### Calculated bulk modulus, Debye temperature, shear modulus and volume per atom for crystals of space group Cmcm

This table gives computed bulk modulus, Debye temperature, shear modulus and volume per atom for 16 crystals of space group Cmcm. The calculations used r2SCAN as implemented in the unnamed code.

| crystal | bulk modulus (GPa) | elastic Debye temperature (K) | shear modulus (GPa) | volume per atom (Å³) |
|---|---|---|---|---|
| NiB | 277.22 | 683.5 | 122.2 | 7.90 |
| Al2SiO5 | 236.85 | 938.1 | 128.7 | 9.20 |
| TiAl2O5 | 202.77 | 813.3 | 104.8 | 10.15 |
| MgGe2O5 | 187.80 | 619.8 | 81.8 | 10.57 |
| ZnGe2O5 | 198.72 | 541.2 | 71.9 | 10.67 |
| NaMgF3 | 71.66 | 520.1 | 38.5 | 10.90 |
| ZrAl2O5 | 170.79 | 639.8 | 77.4 | 11.15 |
| WO3 | 158.81 | 438.1 | 69.2 | 13.97 |
| Hf3AlN | 162.67 | 395.1 | 107.7 | 16.62 |
| ZrSi2 | 129.49 | 579.5 | 99.2 | 16.75 |
| Zr2HfAlN | 150.50 | 456.2 | 98.9 | 17.22 |
| Zr3AlN | 145.58 | 513.4 | 97.6 | 17.50 |
| ZrTiGe | 129.33 | 412.5 | 68.7 | 18.40 |
| ThGa | 80.53 | 246.4 | 47.1 | 25.73 |
| ThAu | 97.39 | 149.0 | 23.6 | 26.09 |
| ThAl | 72.27 | 246.7 | 39.8 | 26.89 |

At 938.1 K, Al2SiO5 shows the highest Debye temperature of the set. ThAu shows the lowest, with 149.0 K. In most cases, the crystals with a larger volume per atom have a lower Debye temperature. Zr3AlN and Hf3AlN form an exception. Zr3AlN leads in volume per atom, with 17.50 Å³ against 16.62 Å³. Its Debye temperature is higher nonetheless, with 513.4 K against 395.1 K. The mean Debye temperature is 214.0 K over the 3 crystals that contain thorium. It is 580.8 K over the remaining crystals.